The table lists the lattice parameter a, density and formation energy of 10 crystals of space group Fm-3m that contain bromine, calculated with PET-OMat-S in UPET 0.3.1.

| crystal | a (Å) | density (g/cm³) | formation energy (eV/atom) |
|---|---|---|---|
| Cs2InBiBr6 | 12.001 | 4.108 | -1.34 |
| K3SbBr6 | 11.865 | 2.857 | -1.38 |
| CsRbCd2Br6 | 11.206 | 4.354 | -1.36 |
| Cs2CuPbBr6 | 11.159 | 4.857 | -1.23 |
| Rb2CuPbBr6 | 11.076 | 4.502 | -1.19 |
| K2CuPbBr6 | 11.027 | 4.104 | -1.15 |
| Na2CuPbBr6 | 10.954 | 4.023 | -0.96 |
| K2PtBr6 | 10.564 | 4.240 | -1.14 |
| Li6Br3N | 9.002 | 2.690 | -1.14 |
| Cu6Br3N | 8.875 | 6.033 | 0.20 |

The highest formation energy in the table is found for Cu6Br3N (0.20 eV/atom), the lowest for K3SbBr6 (-1.38 eV/atom). The lattice parameter a and the formation energy largely run in opposite directions: the higher the formation energy, the smaller the lattice parameter a in most cases.

One deviation is found for Na2CuPbBr6 and Li6Br3N. The formation energy is -0.96 eV/atom for Na2CuPbBr6 and -1.14 eV/atom for Li6Br3N, while the lattice parameter a is 10.954 Å and 9.002 Å, so the lattice parameter a of Na2CuPbBr6 is larger despite its higher formation energy. Averaged over the 5 crystals that contain copper, the formation energy is -0.87 eV/atom. For the other crystals the average is -1.27 eV/atom. These calculations give no indication of whether every crystal listed can be made. Some of the crystals exist only on paper.